This section records the mean nearest-neighbour distance, effective electron mass and electron affinity calculated for 9 sheets that contain tin. All values came from rev-vdW-DF2 calculations carried out in VASP 6.6.1.

| crystal | form | mean nearest-neighbour distance (Å) | electron mass (mₑ) | electron affinity (eV) |
|---|---|---|---|---|
| GeSnBi4Te8 | 2 layers | 3.0621 | 0.097 | 4.54 |
| SnSb2Te4 | single layer | 3.0728 | 0.099 | 4.45 |
| SnBiSbTe4 | 2 layers | 3.0954 | 0.104 | 4.56 |
| SnSe | 3 layers | 2.7588 | 0.132 | 3.79 |
| SnO2 | 3 layers | 2.1160 | 0.282 | 6.42 |
| SnS2 | 2 layers | 2.5923 | 0.392 | 5.48 |
| Hf2SnS6 | 2 layers | 2.5268 | 0.466 | 5.77 |
| MgSnO2 | single layer | 2.0661 | 0.697 | 3.38 |
| SnPS3 | 2 layers | 2.2239 | 0.732 | 4.30 |

No crystal in the table exceeded SnPS3 in effective electron mass (0.732 mₑ), and none fell below GeSnBi4Te8 (0.097 mₑ). Crystals with a larger mean nearest-neighbour distance tended to have a smaller effective electron mass.

One exception was SnBiSbTe4, whose mean nearest-neighbour distance of 3.0954 Å was larger than the 3.0621 Å of GeSnBi4Te8, while its effective electron mass, 0.104 mₑ, was larger than that of GeSnBi4Te8, 0.097 mₑ. A mean effective electron mass of 0.100 mₑ was found for the 3 crystals that contain tellurium, against 0.450 mₑ for the rest.